Using PBEsol as implemented in the unnamed plane-wave code, we computed the mean nearest-neighbour distance and density of 7 crystals of space group R3m. The table below summarizes these values. The column for mean atomic mass is derived from each formula and does not depend on the calculations.

```
crystal,mean atomic mass (u),mean nearest-neighbour distance (Å),density (g/cm³)
In2SbAs,106.6,2.6972,5.64
Ag4As4Se7S,82.3,2.6816,6.76
In2SbP,95.6,2.6187,5.32
TaNb3Co8,77.6,2.4717,10.54
In2SbN,91.4,2.3418,6.46
TaMoCN,75.7,2.1255,11.83
Ge4PbC5,55.8,1.9891,7.10
```

There is a broad tendency for the density to be lower in crystals whose mean atomic mass is higher. The trend does not hold for In2SbAs and In2SbP. Although the mean atomic mass of In2SbAs, 106.6 u, is higher than that of In2SbP, 95.6 u, its density is higher, at 5.64 g/cm³ against 5.32 g/cm³. The 3 crystals that contain indium have a mean density of 5.81 g/cm³, while the others average 9.06 g/cm³.